**Crystals that contain oxygen: calculated maximum zone-centre phonon frequency without LO shift, longitudinal speed of sound and shear modulus**

For 17 crystals that contain oxygen, the maximum zone-centre phonon frequency without LO shift, longitudinal speed of sound and shear modulus listed here were calculated with SevenNet-l3i5+D3(BJ), using SevenNet.

```
crystal         structure  max. phonon at Γ, no LO shift (cm⁻¹)  longitudinal speed of sound (km/s)  shear modulus (GPa)
Na2InH4IO4         P4/nmm                               3526.08                               3.786                12.60
KCdHCO3             P-6m2                               1429.20                               4.523                15.10
KCdCClO3            P-6m2                               1380.88                               4.496                17.38
Sr2Ca2BiSbO          I4mm                                288.26                               3.815                20.82
BaGaBH2O3          P6_3/m                               1571.87                               4.799                23.84
NaCaBO3              C2/c                               1220.81                               6.153                27.92
HfZn4SiO8             I-4                                829.74                               5.227                28.57
Mg3ZnSi2Sn2O12         P1                                941.24                               6.001                46.13
SiGeSn2O8             I-4                                843.71                               6.241                49.90
Na2NbBiO6              R3                                777.08                               5.839                54.68
Na2NbSbO6             R-3                                858.01                               6.713                59.82
Mg2GeO4             P-3m1                                768.98                               7.135                64.74
Sc3Zn2AlO8           R-3m                                632.93                               7.610                72.28
Ba2SnPbO6           Fm-3m                                671.33                               5.562                76.48
Mg2TiGeO6              R3                                693.26                               8.112                84.04
SrCaHf2O6            Imm2                                801.72                               6.175                84.69
HfZn2GeO6              R3                                725.34                               6.469                84.73
```

A higher maximum zone-centre phonon frequency without LO shift is, for the most part, accompanied by a lower shear modulus. Against this tendency, Na2NbSbO6 has a higher maximum zone-centre phonon frequency without LO shift than Sr2Ca2BiSbO (858.01 cm⁻¹ against 288.26 cm⁻¹) but a higher shear modulus (59.82 GPa against 20.82 GPa). For the 3 crystals that contain hydrogen, the maximum zone-centre phonon frequency without LO shift averages 2175.72 cm⁻¹, whereas the other crystals average 816.66 cm⁻¹. With 3526.08 cm⁻¹, Na2InH4IO4 has the highest maximum zone-centre phonon frequency without LO shift in the table, and Sr2Ca2BiSbO has the lowest, at 288.26 cm⁻¹.